The following table reports calculated values of the density of states near the Fermi level, distance to the site's neighbours and change in volume per atom for 9 point defects in crystals that contain gold, obtained at the PBEsol level in the unnamed code.

| crystal | crystal structure | defect | DOS within 0.4 eV of the Fermi level (states/eV per atom) | mean distance to neighbours (Å) | change in volume (%) |
|---|---|---|---|---|---|
| AgAu2Pt3 | C2 | 5.56% Li | 0.8 | 2.794 | -0.4 |
| Ta3Au | Pm-3n | Pt-doped, cell of 32 atoms | 1.1 | 2.872 | -0.3 |
| TiAu | P4/nmm | 25% Ag | 0.6 | 2.967 | -0.1 |
| FeAu7 | I4/mmm | V-doped, cell of 32 atoms | 0.7 | 2.878 | 0.4 |
| Ag3Au | I4/mmm | In-doped, cell of 32 atoms | 0.3 | 2.899 | 0.7 |
| Co2AuSn | Pmmm | 25% In, +1% biaxial strain in the (100) plane | 1.1 | 2.742 | 0.9 |
| Cr2GaAuO4 | C2/m | 25% Rh, −1% biaxial strain in the (001) plane | 0.2 | 2.018 | 1.0 |
| Au | fcc | 3.7% Ca | 0.3 | 2.912 | 1.4 |
| AuPt7 | Fm-3m | Pb-doped, cell of 32 atoms | 1.2 | 2.836 | 1.5 |

The largest change in volume per atom in the set belongs to Pb-doped AuPt7 (1.5 %), and the smallest to AgAu2Pt3 with 5.56% Li (-0.4 %). Within this table, the change in volume per atom and the distance to the site's neighbours show no clear relation to each other.